Crystals of space group R-3: calculated band gaps

Listed below are 16 crystals of space group R-3 together with their band gaps, as calculated with LDA using GPAW. Unlike the other columns, the mean atomic mass is obtained from the formula rather than from the calculations.

```
crystal   mean atomic mass (u)  band gap (eV)
MnCoC2O6                  23.4          0.000
Al6Cu                     32.2          0.000
Cr2S3                     40.0          0.000
YMo6S8                    61.4          0.000
VOF                       28.6          0.000
In2S3                     65.2          0.512
CdPtH6                    39.2          0.675
Bi2S3                    102.8          0.729
CdSnO3                    55.8          1.268
Ti3SiO8                   25.0          1.305
Li2VSbO6                  28.3          1.845
GaInO3                    46.5          1.865
SiGe3O8                   31.2          1.897
ZnGeO3                    37.2          2.585
YAlO3                     32.8          4.727
LuAlO3                    50.0          4.804
```

Within this set, the mean atomic mass does not follow the band gap in any clear way. The mean band gap is 3.177 eV among the 3 crystals that contain aluminium and 0.975 eV among the others.